The following table contains calculated net spin moment per atom and density of states near the Fermi level for 9 films with (001) faces. The calculations were done with LDA in GPAW. Prior to these calculations, the crystal structures were relaxed with PBEsol.

| crystal | crystal structure | film | net moment per atom (μB) | DOS within 0.2 eV of the Fermi level (states/eV per atom) |
|---|---|---|---|---|
| MnCoMoB4(001) | – | 12 Å, Mn at the surface | 0.08 | 0.469 |
| MnAlGe(001) | P4/nmm | 11.7 Å | 0.66 | 0.709 |
| Fe2As(001) | P4/nmm | 5.8 Å | 1.17 | 0.774 |
| Co2Cu3(001) | Immm | 18.9 Å | 0.61 | 0.930 |
| Fe(001) | fcc | 3.4 Å | 2.61 | 0.976 |
| Ta2NbV2Si2Ge2(001) | – | 13 Å, V at the surface | 0.12 | 0.991 |
| FeCo3(001) | C2/c | 4.0 Å | 1.88 | 1.085 |
| NiPd(001) | – | 9 Å, Pd at the surface | 0.52 | 1.583 |
| V(001) | bcc | 5.9 Å | 0.27 | 1.769 |

In this table I see no clear relation between the density of states near the Fermi level and the net spin moment per atom. Although their densities of states near the Fermi level are almost equal, at 0.976 states/eV per atom for Fe(001) and 0.991 states/eV per atom for Ta2NbV2Si2Ge2(001), the net spin moment per atom differs clearly: 2.61 μB against 0.12 μB. I obtain the largest net spin moment per atom for Fe(001), with 2.61 μB, and the smallest for MnCoMoB4(001), with 0.08 μB.